# Single layers: ionisation energy, electron affinity and maximum atomic spin moment

The ionisation energy, electron affinity and maximum atomic spin moment of 9 single layers were computed at the PBE level with CP2K 2026.2. The table below collects the results. Before these calculations, the structures had been relaxed with PBEsol.

```
crystal	ionisation energy (eV)	electron affinity (eV)	max. spin moment of an atom (μB)
NiI2O8	7.9	6.7	1.5
NiCl2O8	7.9	6.0	1.6
MnNiCl4	6.1	5.5	4.8
MgNiCl4	7.0	5.4	1.5
CdNiCl4	7.0	5.4	1.5
NiHgCl4	6.9	5.4	1.5
CrPS4	5.8	5.0	3.1
VTe2	4.9	4.8	1.4
CrGeTe3	4.7	4.5	3.5
```

Crystals with a larger electron affinity mostly had a higher ionisation energy as well. Against this tendency, the ionisation energy of MnNiCl4 (6.1 eV) was lower than that of MgNiCl4 (7.0 eV), even though its electron affinity was larger (5.5 eV against 5.4 eV).